This brief covers 8 crystals that contain niobium. Their densities of states near the Fermi level were calculated with PBE, run in FLEUR. The crystal structures had been relaxed beforehand with r2SCAN. The mean atomic mass is fixed by the formula and does not depend on the calculations.

| crystal | DOS within 0.2 eV of the Fermi level (states/eV per atom) | mean atomic mass (u) |
|---|---|---|
| TaNb2AlW4 (P4/mmm) | 0.9 | 141.14 |
| Ta2Nb4CN2 (C2) | 0.3 | 85.95 |
| TaNbP2 (Pmmn) | 0.6 | 83.95 |
| TaNbN2 (Pmmn) | 0.4 | 75.47 |
| TaNbCN (Pm) | 0.6 | 74.97 |
| TiTaNbN3 (Imm2) | 0.4 | 60.62 |
| ZrNbO4 (P-4m2) | 0.6 | 41.35 |
| Ti2NbVN4 (C2/m) | 0.5 | 36.95 |

Sorting by density of states near the Fermi level does not bring the mean atomic mass into any clear order. Splitting the table, the 5 crystals that contain nitrogen give a mean density of states near the Fermi level of 0.4 states/eV per atom, and the rest give 0.7 states/eV per atom.